**Exercise: Poisson's ratio, elastic constant C44, lattice parameter a and longitudinal speed of sound for a set of crystals of the CsCl type**

In the table, 13 crystals of the CsCl type appear with their Poisson's ratio, elastic constant C44, lattice parameter a and longitudinal speed of sound. Each value was calculated with PET-OMAD-S in UPET.

```
crystal,Poisson's ratio,C44 (GPa),a (Å),longitudinal speed of sound (km/s)
AlRh,0.278,112.7,2.97,6.26
MgHg,0.369,22.3,3.44,2.80
LuAu,0.341,36.2,3.49,3.12
CsI,0.226,7.2,4.50,2.20
BeNi,0.291,135.5,2.58,6.71
ScZn,0.267,63.7,3.30,5.05
ScRh,0.339,57.9,3.18,5.21
YMg,0.276,40.1,3.76,4.42
TiNb,0.491,3.0,3.22,4.13
LiTl,0.281,23.8,3.42,2.47
ScAg,0.333,50.3,3.38,4.42
MgSc,0.289,49.3,3.56,5.53
MgAu,0.335,54.8,3.25,3.46
```

As a rule, though not without exceptions, the crystals with the higher elastic constant C44 were also those with the higher longitudinal speed of sound. Comparing LiTl with TiNb gave a counterexample. The elastic constant C44 of LiTl, 23.8 GPa, was higher than that of TiNb, 3.0 GPa, whereas its longitudinal speed of sound, 2.47 km/s, was lower than the 4.13 km/s found for TiNb.

Another departure appeared when MgAu was compared with YMg. Although MgAu had a higher elastic constant C44 (54.8 GPa versus 40.1 GPa), the longitudinal speed of sound we obtained for it, 3.46 km/s, was lower than that of YMg, which was 4.42 km/s. Reading down the column, we found the highest longitudinal speed of sound for BeNi (6.71 km/s) and the lowest longitudinal speed of sound for CsI (2.20 km/s).